The maximum shift of a host atom, outward shift of the neighbours and defect formation energy of 11 point defects in crystals that contain titanium were computed with the unnamed code, using PBEsol, and are shown in the following table.

| crystal | crystal structure | defect | max. shift of a host atom (Å) | mean outward shift of neighbours (Å) | defect formation energy (eV) |
|---|---|---|---|---|---|
| HfTi3O8 | Cm | O vacancy (site 1 of 8), cell of 35 atoms | 0.43 | 0.232 | 5.08 |
| Ba2ZrTiO6 | P4mm | O vacancy (next to 1 Ti), cell of 29 atoms | 0.40 | 0.396 | 5.56 |
| TiS2 | – | S vacancy, sheet, cell of 47 atoms | 0.38 | 0.379 | -0.53 |
| BaTiO3 | P4mm | O vacancy (1-fold site), cell of 39 atoms | 0.25 | 0.246 | 5.34 |
| ZrHfTi2O8 | C222 | O vacancy (next to 2 Ti and 1 Zr), cell of 35 atoms | 0.22 | 0.180 | 5.18 |
| HfTi7Si8 | Pm | Ti vacancy (site 1 of 7), cell of 31 atoms | 0.13 | -0.073 | 3.59 |
| Hf2Ti2NbN5 | R3m | Ti vacancy (site 2 of 2), cell of 39 atoms | 0.12 | 0.060 | 3.12 |
| ZrHfTi2N4 | Pmmm | Hf vacancy, cell of 31 atoms | 0.12 | 0.018 | 4.03 |
| TiTaNb2N4 | P3m1 | Ti vacancy, +1.5% biaxial strain in the (0001) plane, cell of 31 atoms | 0.08 | 0.074 | 3.25 |
| Ti6AlSiC4 | P-6m2 | C vacancy (site 2 of 2), cell of 47 atoms | 0.07 | 0.059 | 2.36 |
| TiNbAl2Ru4 | R-3m | Ru-on-Ti antisite, cell of 32 atoms | 0.02 | -0.017 | 2.57 |

Of the crystals in the table, the O vacancy in Ba2ZrTiO6 has the largest outward shift of the neighbours (0.396 Å) and the Ti vacancy in HfTi7Si8 the smallest (-0.073 Å). In most cases, the crystals with a larger maximum shift of a host atom are also those with a larger outward shift of the neighbours. One exception is the Ti vacancy in HfTi7Si8. Its maximum shift of a host atom is larger than that of the Ti vacancy in TiTaNb2N4 (0.13 Å against 0.08 Å), and still its outward shift of the neighbours, at -0.073 Å, is smaller than that of the Ti vacancy in TiTaNb2N4, at 0.074 Å.